The table holds 11 crystals that contain aluminium. It lists their density, mean nearest-neighbour distance and formation energy. SevenNet was used to compute these with SevenNet-0+D3(BJ).

<table>
<tr><th>crystal</th><th>density (g/cm³)</th><th>mean nearest-neighbour distance (Å)</th><th>formation energy (eV/atom)</th></tr>
<tr><td>Al2O3 (C2/m)</td><td>3.58</td><td>1.7929</td><td>−3.1080</td></tr>
<tr><td>Al2GaInN4 (P-42m)</td><td>5.11</td><td>1.9513</td><td>−0.8682</td></tr>
<tr><td>Al2AsP (P3m1)</td><td>3.09</td><td>2.3848</td><td>−0.5013</td></tr>
<tr><td>LuYAl2O6 (I-42m)</td><td>6.90</td><td>1.9582</td><td>−3.4197</td></tr>
<tr><td>AlInO3 (R32)</td><td>5.89</td><td>1.9785</td><td>−2.2905</td></tr>
<tr><td>AlCdAsSe (R3m)</td><td>4.87</td><td>2.4606</td><td>−0.4970</td></tr>
<tr><td>Al3InO6 (R3)</td><td>5.09</td><td>1.8985</td><td>−2.7157</td></tr>
<tr><td>TiAl2PbO6 (P4/mmm)</td><td>6.62</td><td>1.9746</td><td>−2.2961</td></tr>
<tr><td>ScAlO3 (I4/mcm)</td><td>4.18</td><td>1.9208</td><td>−3.2235</td></tr>
<tr><td>Al2BiAs (P-4m2)</td><td>5.25</td><td>2.5295</td><td>−0.1018</td></tr>
<tr><td>Al3InO6 (Pc)</td><td>5.25</td><td>1.9035</td><td>−2.6712</td></tr>
</table>

Of all crystals here, LuYAl2O6 has the highest density. Its value is 6.90 g/cm³. The lowest density is that of Al2AsP, at 3.09 g/cm³. The mean nearest-neighbour distance does not follow the density in any clear way here. Some of these crystals exist only on paper. Whether all of them can be made is not shown by such calculations.